Values of minimum direct gaps in crystals that contain silicon

This entry gives the calculated minimum direct gaps for 10 crystals that contain silicon, obtained with DD-r2SCANH in the unnamed code. The crystal structures come from an earlier relaxation with a different method, r2SCAN. The mean atomic mass does not come from the calculations. It follows from the formula.

```
crystal,minimum direct gap (eV),mean atomic mass (u)
SiC (wurtzite),5.460,20
Ca2SiGeO6 (Fm-3m),5.565,28
Ba2SiGeO6 (Fm-3m),2.569,47
Hf3SiO8 (Immm),5.402,58
SiC (R3m),4.571,20
CdSiAsP (I2_12_12_1),1.940,62
Sr2SiGeO6 (Fm-3m),4.461,37
Mg2SiGeO6 (C2/m),7.344,25
MgSiO3 (Cmcm),9.001,20
ZnSiAsP (I2_12_12_1),1.954,50
```

A larger minimum direct gap generally goes along with a lower mean atomic mass in this table, although the trend is not strict. Compared with SiC (R3m), Ca2SiGeO6 has a larger minimum direct gap (5.565 eV against 4.571 eV) and still a mean atomic mass that is higher (28 u against 20 u). A similar minimum direct gap does not mean a similar mean atomic mass: SiC (wurtzite) has 5.460 eV and 20 u, Hf3SiO8 has 5.402 eV and 58 u. The minimum direct gap drops steadily along Ca2SiGeO6 5.565 eV, Sr2SiGeO6 4.461 eV, Ba2SiGeO6 2.569 eV, where a single element descends its group. A mean minimum direct gap of 5.724 eV holds for the 6 crystals that contain oxygen, against 3.481 eV for the rest.